## Calculated lattice parameter b and lattice parameter c for crystals of space group Cm that contain chlorine

The table lists lattice parameter b and lattice parameter c for 6 crystals of space group Cm that contain chlorine. All values were calculated with PBE+D3(BJ) in Quantum ESPRESSO.

| crystal | b (Å) | c (Å) |
|---|---|---|
| Ga4N3Cl3 | 3.28 | 8.39 |
| LiAlBr2Cl2 | 3.60 | 6.32 |
| ZnCdBr2Cl2 | 3.79 | 6.58 |
| AlAuBr2Cl2 | 3.63 | 7.22 |
| AlCuBr2Cl2 | 3.58 | 6.55 |
| AlAgBr2Cl2 | 3.63 | 6.91 |

Ga4N3Cl3 has the largest lattice parameter c in the table, at 8.39 Å. LiAlBr2Cl2 has the smallest, at 6.32 Å. The lattice parameter b and the lattice parameter c show no clear relation in this table. Each step down the group in AlCuBr2Cl2 6.55 Å, AlAgBr2Cl2 6.91 Å, AlAuBr2Cl2 7.22 Å brings a rise in the lattice parameter c.